# A table of Poisson's ratio, shear modulus and Debye temperature for crystals of space group Pm

In this example, UPET 0.3.1 and PET-MAD-S 1.6 were used to calculate the Poisson's ratio, shear modulus and Debye temperature for 9 crystals of space group Pm, and the results are collected in the table below. The column with the mean atomic mass is worked out from the formula and is not an output of the calculations.

```
crystal      Poisson's ratio  mean atomic mass (u)  shear modulus (GPa)  elastic Debye temperature (K)
Ge4Te3Se               0.205                  94.0                 22.5                            216
Al2Ga2P3N              0.242                  37.5                 62.1                            531
Si5Ge2SnC4             0.244                  37.7                 68.8                            544
Si10GeSn               0.244                  39.3                 49.7                            480
GaAl3As4               0.256                  56.3                 39.7                            363
Si8Ge6SnPb5            0.281                  90.8                 29.3                            253
GaInAsN                0.305                  68.4                 39.6                            321
TiPt3Si4               0.319                  93.2                 62.8                            334
Hf3Si3N8               0.410                  52.3                 32.6                            319
```

The highest shear modulus belongs to Si5Ge2SnC4, at 68.8 GPa. At the other end sits Ge4Te3Se, whose shear modulus of 22.5 GPa is the lowest in the table. One trend stands out: when the shear modulus is higher, the Debye temperature is in most cases higher too.

Exceptions do occur, such as TiPt3Si4 compared with Si10GeSn. With 62.8 GPa against 49.7 GPa, TiPt3Si4 has the higher shear modulus, but its Debye temperature (334 K) is lower than that of Si10GeSn (480 K). Look at Al2Ga2P3N next to TiPt3Si4. Both have about the same shear modulus (62.1 GPa against 62.8 GPa), but the Debye temperature is 531 K for Al2Ga2P3N and 334 K for TiPt3Si4.